Crystals that contain oxygen and their calculated birefringence and band gap

The following table summarises the birefringence and band gap of 16 crystals that contain oxygen, each calculated with r2SCAN+D4 as implemented in the unnamed code.

| crystal | birefringence, extraordinary less ordinary index | band gap (eV) |
|---|---|---|
| Li2O (antifluorite) | 0.000 | 5.78 |
| La2AlInO6 (R-3) | -0.075 | 4.98 |
| LaAlO3 (R-3c) | -0.012 | 4.40 |
| RbBrO3 (R3m) | -0.135 | 4.34 |
| MgO (wurtzite) | 0.026 | 4.25 |
| CaO (rock salt) | 0.000 | 4.20 |
| SrCa3O4 (Pm-3m) | 0.000 | 3.89 |
| SrCaO2 (P4/mmm) | 0.001 | 3.85 |
| Sr3CaO4 (Pm-3m) | 0.000 | 3.82 |
| Rb2IBrO6 (R3m) | -0.133 | 3.75 |
| LaInO3 (R-3c) | -0.118 | 3.67 |
| Be4S3O (P-43m) | 0.000 | 2.96 |
| ZnO2 (Pa-3) | 0.000 | 2.90 |
| MgZnIn4O8 (F-43m) | 0.000 | 2.27 |
| SrCu2O2 (I4_1/amd) | -0.071 | 2.07 |
| Ga4CN2O (I-42m) | -0.002 | 2.04 |

At the two ends of the range in birefringence are MgO, with 0.026, and RbBrO3, with -0.135. No clear trend links the birefringence to the band gap in this table. The band gap hardly distinguishes LaAlO3 (4.40 eV) from RbBrO3 (4.34 eV), but the birefringence does: -0.012 against -0.135.